In the following table, 18 crystals of space group I4/mmm are compared by their formation energy and mean nearest-neighbour distance, as calculated with PBE in VASP. Values of the mean atomic mass come from the chemical formula alone and are not outputs of the calculations.

```
crystal	mean atomic mass (u)	formation energy (eV/atom)	mean nearest-neighbour distance (Å)
HfGa2Co2	87.2	-0.254	2.447
Si2Sn	58.3	0.395	2.680
Al4Sn	45.3	0.101	2.882
ZnCd4O5	59.5	-1.035	2.263
Ta2VC3	74.8	-0.570	2.152
Ge3SeS2	60.2	-0.195	2.693
Ta3NbIr4	175.6	-0.583	2.809
MgN2	17.4	0.250	1.550
Sr3Zr2O7	46.4	-3.192	2.214
LiCu2	44.7	0.004	2.524
HfNb4N5	62.0	-1.187	2.205
Sc2AgS4	46.6	-0.740	2.339
Sr4As2O	73.8	-1.611	2.757
HfTi2Si2	66.1	-0.614	2.527
FeCo2Ni	58.1	-0.002	2.497
V2S5	37.5	-0.341	2.204
W4N3	111.1	0.078	2.132
SmAl2Pd2	83.4	-0.754	2.683
```

For the crystals listed, the mean nearest-neighbour distance varies without any clear dependence on the mean atomic mass. The largest mean nearest-neighbour distance belongs to Al4Sn (2.882 Å), the smallest to MgN2 (1.550 Å). A similar mean atomic mass, 74.8 u for Ta2VC3 and 73.8 u for Sr4As2O, does not imply a similar mean nearest-neighbour distance here, since the values are 2.152 Å and 2.757 Å.